Computed values for crystals of two elements: minimum direct gaps

Calculations with revPBE+D3(BJ), performed in VASP, provide the minimum direct gaps of 8 crystals of two elements, which are shown in the table. Structural relaxation was done separately, with PBEsol, before the properties were calculated. The mean atomic mass is derived from the composition given by the formula, not from any calculation.

\begin{tabular}{lrrr}
\hline
crystal & structure & mean atomic mass (u) & minimum direct gap (eV) \\
\hline
GaP & R-3m & 50.35 & 1.324 \\
Si3N4 & I-43d & 20.04 & 4.323 \\
Ge3N4 & P6\_3/m & 39.13 & 2.039 \\
Rb3Sb & P6\_3/mmc & 94.54 & 0.415 \\
Si3N4 & P6\_3/m & 20.04 & 4.576 \\
ZnSe & zinc blende & 72.18 & 1.488 \\
Ga2O3 & C2/m & 37.49 & 2.395 \\
In2O3 & R-3c & 55.53 & 1.363 \\
\hline
\end{tabular}

Crystals with a larger minimum direct gap tend to have a lower mean atomic mass, although the relation is not strict. A case that does not fit is that of ZnSe and GaP. The minimum direct gap is 1.488 eV for ZnSe and 1.324 eV for GaP, and the mean atomic mass is 72.18 u and 50.35 u, so the crystal with the larger minimum direct gap here has the higher mean atomic mass.